Using SCAN in VASP, I worked out the band gap and volume per atom for 11 crystals of 5 elements, and these calculated values make up the table below.

| crystal | structure | band gap (eV) | volume per atom (Å³) |
|---|---|---|---|
| KCdCO3F | P-6m2 | 2.55 | 13.877 |
| BaSrTiNbO6 | F-43m | 0.00 | 13.028 |
| Al2GaIn5Sb2P6 | Pm | 0.00 | 25.497 |
| BaSrHfSnO6 | F-43m | 4.83 | 13.840 |
| BaLaTiAlO6 | F-43m | 3.23 | 11.780 |
| BaSrHfPbO6 | F-43m | 2.92 | 14.655 |
| AlGaIn2As2P2 | Pm | 0.66 | 23.959 |
| BaSrZrSnO6 | I-4 | 4.74 | 14.031 |
| BaSrZrNbO6 | F-43m | 0.00 | 14.107 |
| BaSrHfNbO6 | F-43m | 0.00 | 13.717 |
| RbZn2BCl2O3 | R32 | 4.30 | 21.493 |

The volume per atom and the band gap do not appear to be related in any obvious way here. Taking the 3 crystals that contain niobium on their own gives a mean band gap of 0.00 eV, while the rest of the table averages 2.90 eV.